Below are the mean nearest-neighbour distance, density and formation energy of 14 crystals that contain indium. They were calculated, not measured. The method was r2SCAN, and the program was the unnamed code.

```
crystal      structure  mean nearest-neighbour distance (Å)  density (g/cm³)  formation energy (eV/atom)
ScAl6InN8           Cm                                1.911             3.92                       -1.39
AlGaIn2N4         P3m1                                1.972             6.02                       -0.51
ScAlIn2N4           Cm                                2.004             5.35                       -0.87
InCuSnO4        Pmc2_1                                2.017             6.81                       -1.45
Y2Sc5InN8       P4/mmm                                2.287             5.26                       -1.78
Al2Ga3InP6          P1                                2.375             3.68                       -0.56
AlGa2In3P6          C2                                2.426             4.21                       -0.46
In2CuAsS2        I-4m2                                2.446             5.08                       -0.54
In2Ni3Ag        P6/mmm                                2.600             8.52                        0.05
Ta4InTe4Se4      F-43m                                2.608             8.04                       -0.66
In2CuAu2Sb         R3m                                2.705            10.05                       -0.09
La2InNi2        P4/mbm                                2.797             7.51                       -0.44
In3Au         P6_3/mmc                                2.853             8.42                       -0.05
Li2In5Ag        I4/mmm                                3.113             6.76                       -0.19
```

Sorted by formation energy, the table starts with Y2Sc5InN8 at -1.78 eV/atom. It ends with In2Ni3Ag at 0.05 eV/atom. In most pairs of crystals, the one with the higher formation energy also has the larger mean nearest-neighbour distance. AlGaIn2N4 and Y2Sc5InN8 go against this tendency. AlGaIn2N4 has the higher formation energy, -0.51 eV/atom against -1.78 eV/atom. Yet its mean nearest-neighbour distance is smaller, 1.972 Å against 2.287 Å. Taken together, the 3 crystals that contain scandium average -1.35 eV/atom in formation energy. The remaining crystals average -0.45 eV/atom.